Band gaps in crystals of three elements

This table covers 17 crystals of three elements. Its columns give the band gaps. The numbers come from LDA calculations run in GPAW. The structures used here were not relaxed with the same method. They were relaxed beforehand with HSE06+D3. One column is different from the others. The mean atomic mass comes from the formula, not from the calculations.

| crystal | band gap (eV) | mean atomic mass (u) |
|---|---|---|
| H3SeC4 (P2_1/c) | 2.4 | 16.25 |
| ScNbF8 (Amm2) | 4.1 | 28.98 |
| ZrHf3S8 (R-3m) | 0.8 | 73.60 |
| NbAlF8 (Amm2) | 4.1 | 27.19 |
| InSiTe3 (P-31m) | 0.4 | 105.14 |
| TeH27C17 (P-1) | 1.9 | 7.98 |
| CdH6C2 (P2_1/c) | 3.7 | 15.83 |
| Al3GaTe10 (P1) | 0.7 | 101.90 |
| ZrHfS4 (P2/m) | 0.7 | 66.33 |
| AlGaTe5 (Cm) | 0.6 | 104.96 |
| GeSeS (Pc) | 1.6 | 61.22 |
| NbInF8 (Amm2) | 3.4 | 35.97 |
| AsOF (Cc) | 4.1 | 36.64 |
| Bi2Se2S (R-3m) | 0.3 | 121.59 |
| GeSeS (P2_1/c) | 1.6 | 61.22 |
| Zr3HfS8 (R-3m) | 0.7 | 59.05 |
| Bi2S2O (P4/nmm) | 0.8 | 99.62 |

There is a tendency in the table. Crystals with a higher mean atomic mass generally show a smaller band gap. It holds for most crystals, but not necessarily for all. The trend has exceptions, and AsOF and TeH27C17 are one example. AsOF has a higher mean atomic mass than TeH27C17 (36.64 u versus 7.98 u). Still, the band gap of AsOF is larger (4.1 eV versus 1.9 eV). The same kind of exception appears with ZrHf3S8 and Zr3HfS8. With 73.60 u, ZrHf3S8 has the higher mean atomic mass of the two, since Zr3HfS8 has 59.05 u. Its band gap, however, is larger. It is 0.8 eV for ZrHf3S8 and 0.7 eV for Zr3HfS8.